Table of mean nearest-neighbour distance, density and formation energy for crystals of space group Cmcm

Calculated here with r2SCAN in the unnamed code: mean nearest-neighbour distance, density and formation energy of 18 crystals of space group Cmcm, one row per crystal.

```json
[
  {"crystal": "TlPbI3", "mean nearest-neighbour distance (Å)": 3.2841, "density (g/cm³)": 6.228, "formation energy (eV/atom)": -0.913},
  {"crystal": "ThGe2", "mean nearest-neighbour distance (Å)": 2.8297, "density (g/cm³)": 8.857, "formation energy (eV/atom)": -0.655},
  {"crystal": "ThAl2Pt", "mean nearest-neighbour distance (Å)": 2.7921, "density (g/cm³)": 9.885, "formation energy (eV/atom)": -0.891},
  {"crystal": "ScSi", "mean nearest-neighbour distance (Å)": 2.5991, "density (g/cm³)": 3.354, "formation energy (eV/atom)": -0.890},
  {"crystal": "TaGe", "mean nearest-neighbour distance (Å)": 2.5983, "density (g/cm³)": 12.591, "formation energy (eV/atom)": -0.053},
  {"crystal": "MgAl2Cu", "mean nearest-neighbour distance (Å)": 2.5210, "density (g/cm³)": 3.630, "formation energy (eV/atom)": -0.195},
  {"crystal": "ThNaCuS3", "mean nearest-neighbour distance (Å)": 2.5116, "density (g/cm³)": 5.056, "formation energy (eV/atom)": -1.624},
  {"crystal": "Cu2Te", "mean nearest-neighbour distance (Å)": 2.4923, "density (g/cm³)": 6.812, "formation energy (eV/atom)": 0.088},
  {"crystal": "Zr2HfAlN", "mean nearest-neighbour distance (Å)": 2.3842, "density (g/cm³)": 7.752, "formation energy (eV/atom)": -1.084},
  {"crystal": "Cu3Se2S", "mean nearest-neighbour distance (Å)": 2.3031, "density (g/cm³)": 5.696, "formation energy (eV/atom)": -0.247},
  {"crystal": "BiPSe4", "mean nearest-neighbour distance (Å)": 2.2925, "density (g/cm³)": 4.938, "formation energy (eV/atom)": -0.132},
  {"crystal": "HfTi2AlN", "mean nearest-neighbour distance (Å)": 2.2552, "density (g/cm³)": 7.098, "formation energy (eV/atom)": -1.083},
  {"crystal": "SrNiS2O", "mean nearest-neighbour distance (Å)": 2.2216, "density (g/cm³)": 4.389, "formation energy (eV/atom)": -1.297},
  {"crystal": "SrCuO2", "mean nearest-neighbour distance (Å)": 2.1016, "density (g/cm³)": 5.640, "formation energy (eV/atom)": -1.801},
  {"crystal": "BaNiO2", "mean nearest-neighbour distance (Å)": 2.0812, "density (g/cm³)": 6.038, "formation energy (eV/atom)": -2.063},
  {"crystal": "Ti2AlO5", "mean nearest-neighbour distance (Å)": 1.8886, "density (g/cm³)": 3.905, "formation energy (eV/atom)": -3.247},
  {"crystal": "SrO2", "mean nearest-neighbour distance (Å)": 1.8314, "density (g/cm³)": 3.811, "formation energy (eV/atom)": -2.039},
  {"crystal": "Al4O5", "mean nearest-neighbour distance (Å)": 1.8181, "density (g/cm³)": 3.386, "formation energy (eV/atom)": -2.792}
]
```

Crystals with a larger mean nearest-neighbour distance tend to have a higher formation energy as well, though not in every case. Not every pair follows the tendency. The mean nearest-neighbour distance of TlPbI3 is larger than that of Cu2Te (3.2841 Å versus 2.4923 Å), while its formation energy of −0.913 eV/atom is lower than the 0.088 eV/atom of Cu2Te. One more exception: ThAl2Pt has a larger mean nearest-neighbour distance than BiPSe4 (2.7921 Å against 2.2925 Å), and yet its formation energy of −0.891 eV/atom is lower than BiPSe4's −0.132 eV/atom. Averaged over the 6 crystals that contain oxygen, the formation energy is −2.207 eV/atom. The remaining crystals average −0.640 eV/atom.